## Calculated lattice parameter a, elastic constant C44 and minimum direct gap of crystals of space group R3

The lattice parameter a, elastic constant C44 and minimum direct gap of 9 crystals of space group R3 in this table come from PBE calculations in CP2K 2026.2.

| crystal | a (Å) | C44 (GPa) | minimum direct gap (eV) |
|---|---|---|---|
| Ti2AlCuO6 | 5.06 | 65.6 | 1.04 |
| TiZn2GeO6 | 5.13 | 70.5 | 2.77 |
| HfZn2GeO6 | 5.20 | 86.7 | 2.81 |
| Mg2ZrGeO6 | 5.25 | 65.2 | 3.61 |
| MgCdSn2O6 | 5.50 | 41.5 | 1.47 |
| ScInO3 | 5.51 | 48.2 | 2.88 |
| GaIn2BiO6 | 5.61 | 46.9 | 2.33 |
| CsNaPb2F6 | 6.60 | 15.1 | 3.96 |
| CsInPb2F6 | 6.99 | 12.2 | 3.64 |

HfZn2GeO6 has the highest elastic constant C44 in the table, 86.7 GPa, and CsInPb2F6 the lowest, 12.2 GPa. The elastic constant C44 and the lattice parameter a tend to move in opposite directions: a higher elastic constant C44 mostly comes with a smaller lattice parameter a. Compare HfZn2GeO6 and Ti2AlCuO6: the elastic constant C44 is higher for HfZn2GeO6 (86.7 GPa, against 65.6 GPa), but the lattice parameter a is larger (5.20 Å, against 5.06 Å). Mean elastic constant C44: 74.1 GPa for the 3 crystals that contain germanium, 38.2 GPa for the rest.